# Results for crystals of two elements: Fermi velocity, maximum atomic spin moment and density of states near the Fermi level

For 9 crystals of two elements, the table gives the Fermi velocity, maximum atomic spin moment and density of states near the Fermi level, all calculated in FLEUR MaX-R8.1 at the PW91 level. All geometries were relaxed with PBEsol first, and the values here were calculated on those.

| crystal | structure | mean Fermi velocity (×10⁵ m/s) | max. spin moment of an atom (μB) | DOS within 0.2 eV of the Fermi level (states/eV per atom) |
|---|---|---|---|---|
| Fe3Pd | Cmmm | 2.5 | 2.7 | 1.017 |
| CrNi3 | I4/mmm | 2.5 | 1.3 | 0.934 |
| Fe3Ni | Cu3Au type | 2.6 | 1.8 | 1.381 |
| Ni2Pd | P-3m1 | 2.6 | 0.8 | 1.601 |
| FeGe | P6_3/mmc | 2.7 | 1.9 | 1.070 |
| FeNi3 | Cu3Au type | 2.9 | 2.8 | 0.748 |
| CoRu | Cmmm | 3.4 | 1.6 | 1.538 |
| Fe2P | antifluorite | 3.4 | 1.0 | 1.060 |
| MnNi | CsCl type | 3.5 | 3.4 | 0.765 |

MnNi comes out on top for maximum atomic spin moment with 3.4 μB, while Ni2Pd sits at the bottom with 0.8 μB. There is a general tendency here: the maximum atomic spin moment is mostly smaller where the density of states near the Fermi level is higher. Not every pair fits. The density of states near the Fermi level of FeGe is higher than that of CrNi3 (1.070 states/eV per atom against 0.934 states/eV per atom), and still the maximum atomic spin moment of FeGe is larger (1.9 μB against 1.3 μB). Fe3Ni and Fe2P also go against the trend. Fe3Ni has the higher density of states near the Fermi level (1.381 states/eV per atom against 1.060 states/eV per atom), yet its maximum atomic spin moment is larger (1.8 μB against 1.0 μB).